Table of band gaps for crystals that contain scandium

For 11 crystals that contain scandium, the band gaps were calculated with HSE06 using VASP, and the results are given below. The crystal structures used here had been relaxed beforehand with PBE. The column for the mean atomic mass is derived from the chemical formula of each crystal.

| crystal | structure | mean atomic mass (u) | band gap (eV) |
|---|---|---|---|
| ScBN2 | P3m1 | 20.9 | 3.3 |
| ScAlGa2N4 | P3m1 | 33.4 | 3.5 |
| ScAlGaInO6 | R3 | 35.2 | 4.7 |
| Sc2AlIn2BN6 | Cm | 36.8 | 2.4 |
| ScAlGaInN4 | P1 | 39.1 | 2.9 |
| Sc2Ga3InN6 | P3m1 | 41.5 | 1.8 |
| Sc3GaIn2N6 | P31m | 43.2 | 2.6 |
| YSc2InN4 | P4mm | 43.7 | 1.5 |
| ScBiO3 | P6_3/mmc | 60.4 | 2.1 |
| Sc2Se3 | Pnma | 65.4 | 1.0 |
| ScPdSb | half-Heusler | 91.0 | 0.5 |

- Among the listed crystals, the band gap of ScAlGaInO6 is largest and that of ScPdSb is smallest, with 4.7 eV and 0.5 eV respectively.
- The band gap and the mean atomic mass largely run in opposite directions: the higher the mean atomic mass, the smaller the band gap in most cases.
- Against this tendency, the band gap of ScAlGaInO6 (4.7 eV) is larger than that of ScBN2 (3.3 eV), even though the mean atomic mass of ScAlGaInO6 (35.2 u) is higher than that of ScBN2 (20.9 u).
- The 4 crystals that contain aluminium have a mean band gap of 3.4 eV, the remaining ones a mean of 1.8 eV.